Mean nearest-neighbour distance, formation energy and density for a set of crystals that contain barium

Each row of the table below is one of 14 crystals that contain barium. The columns give the mean nearest-neighbour distance, formation energy and density, which we calculated with PBEsol in GPAW.

\begin{tabular}{lrrr}
\hline
crystal & mean nearest-neighbour distance (Å) & formation energy (eV/atom) & density (g/cm³) \\
\hline
BaSrPb2O6 (Imm2) & 2.2462 & -1.788 & 8.031 \\
KBa3 (P6\_3/mmc) & 4.3524 & 0.110 & 3.035 \\
BaCaHfSnO6 (I-4) & 2.1718 & -2.835 & 7.040 \\
BaSrHfPbO6 (F-43m) & 2.2456 & -2.564 & 7.976 \\
BaLi2Ga2 (I4/mmm) & 2.7637 & -0.288 & 4.119 \\
Ba3ZrSn2O9 (P-3m1) & 2.2351 & -2.683 & 6.899 \\
Ba2HgH6 (I4/mmm) & 2.2324 & -0.329 & 6.173 \\
Ba2Ag2SeC (P-6m2) & 2.7178 & -0.074 & 6.642 \\
Ba2IrO4 (I4/mmm) & 2.1987 & -1.964 & 8.356 \\
BaCdSn2 (Amm2) & 3.0889 & -0.288 & 6.155 \\
Ba2Ag2CS (P-6m2) & 2.6763 & -0.097 & 6.421 \\
Ba2NbSnO6 (P4/mmm) & 2.2095 & -2.609 & 6.870 \\
Ba2SrTi3O9 (Amm2) & 2.0749 & -3.199 & 5.776 \\
BaSr2Ti3O9 (P-3m1) & 2.1205 & -3.214 & 5.483 \\
\hline
\end{tabular}

Looking down the mean nearest-neighbour distance column, we found the largest value for KBa3 (4.3524 Å) and the smallest for Ba2SrTi3O9 (2.0749 Å). When we sorted the crystals by formation energy, the mean nearest-neighbour distance mostly rose along with it: where the formation energy was higher, the mean nearest-neighbour distance was usually larger too. The trend breaks for Ba2IrO4 and Ba3ZrSn2O9. Although the formation energy of Ba2IrO4 is higher (-1.964 eV/atom, compared with -2.683 eV/atom for Ba3ZrSn2O9), the mean nearest-neighbour distance of Ba2IrO4 is smaller (2.1987 Å, compared with 2.2351 Å).